**Data brief: net spin moments per atom of crystals that contain oxygen**

The table lists the net spin moments per atom of 15 crystals that contain oxygen, calculated with rSCAN in VASP 6.6.1. All structures were taken from prior relaxations with r2SCAN. No calculation was needed for the mean atomic mass, which followed from the formula.

| crystal | net moment per atom (μB) | mean atomic mass (u) |
|---|---|---|
| Fe3SeO6 (R3) | 0.443 | 34.25 |
| TiWSi2O8 (Imm2) | 0.030 | 34.66 |
| Fe3SO6 (R3) | 0.400 | 29.56 |
| Fe2O3 (R-3c) | 0.000 | 31.94 |
| TiV3O8 (P2/m) | 0.250 | 27.39 |
| Li2CuO2 (Immm) | 0.200 | 21.88 |
| MgNi2O4 (spinel) | 0.286 | 29.38 |
| ZnCr2O4 (spinel) | 0.857 | 33.34 |
| BaLa2FeO6 (R-3) | 0.200 | 56.70 |
| Hf2TiNbO8 (Cmm2) | 0.084 | 52.15 |
| La2FeBiO6 (R-3) | 0.500 | 63.86 |
| Hf2TiMoO8 (Pmm2) | 0.167 | 52.40 |
| Ca3Ru2O7 (I4/mmm) | 0.338 | 36.20 |
| HfIn2Cu2SnO8 (Imm2) | 0.024 | 55.85 |
| Ba2TaRuO6 (P4/mmm) | 0.110 | 65.27 |

The largest net spin moment per atom in the table belonged to ZnCr2O4 (0.857 μB), the smallest to Fe2O3 (0.000 μB). The net spin moment per atom and the mean atomic mass showed no evident connection across these crystals. The mean net spin moment per atom was 0.092 μB for the 3 crystals that contain hafnium and 0.301 μB for all other entries.